Calculated effective hole mass, effective electron mass and band gap for crystals of three elements

The following table gives calculated effective hole mass, effective electron mass and band gap for 7 crystals of three elements. The calculations used AM05 and were carried out with Quantum ESPRESSO. Before the present calculations, each structure was relaxed with r2SCAN.

| crystal | structure | hole mass (mₑ) | electron mass (mₑ) | band gap (eV) |
|---|---|---|---|---|
| CsNbO3 | Amm2 | 2.7 | 1.44 | 3.732 |
| La2Se2S | P-3m1 | 0.4 | 0.55 | 1.757 |
| Na3BN2 | P2_1/c | 3.3 | 0.46 | 1.829 |
| LaTeCl | P4/nmm | 0.4 | 0.40 | 0.567 |
| HfGeO4 | R-3m | 1.0 | 0.38 | 1.635 |
| Ga2BN3 | R3 | 0.6 | 0.32 | 2.574 |
| GaBP2 | P-4m2 | 0.2 | 0.25 | 0.319 |

Within the table, the effective hole mass is largest for Na3BN2, at 3.3 mₑ, and smallest for GaBP2, at 0.2 mₑ. The band gap and the effective hole mass broadly increase together: where the band gap is larger, the effective hole mass is usually larger. CsNbO3 and Na3BN2 run against the tendency: with a band gap of 3.732 eV against 1.829 eV, CsNbO3 has the larger band gap, whereas its effective hole mass, 2.7 mₑ against 3.3 mₑ, is smaller.